SevenNet calculations at the SevenNet-l3i5 level supplied the density and mean nearest-neighbour distance of the 9 crystals of space group I-42m collected here. One column stands apart: the mean atomic mass follows from the composition, not from the calculations.

```
crystal    density (g/cm³)  mean atomic mass (u)  mean nearest-neighbour distance (Å)
Na3VO4               2.458                    23                                1.969
CaTiAl2O6            4.054                    24                                1.944
Al4SeCN2             3.562                    28                                2.001
NaScSn2O6            5.364                    40                                2.131
LaLuAl2O6            7.282                    46                                2.002
LaLuGa2O6            7.933                    55                                2.056
LaLuIn2O6            7.728                    64                                2.177
SrCaPb2S6            4.355                    73                                2.593
SrFePb2S6            4.693                    75                                2.508
```

At the top stands SrCaPb2S6, whose mean nearest-neighbour distance of 2.593 Å is the largest in the table. At the other end lies CaTiAl2O6, at 1.944 Å. Crystals with a higher mean atomic mass tend to have a larger mean nearest-neighbour distance as well. One pair that goes against it is CaTiAl2O6 and Na3VO4. Although CaTiAl2O6 has the higher mean atomic mass, 24 u compared with 23 u, its mean nearest-neighbour distance of 1.944 Å is smaller than the 1.969 Å of Na3VO4.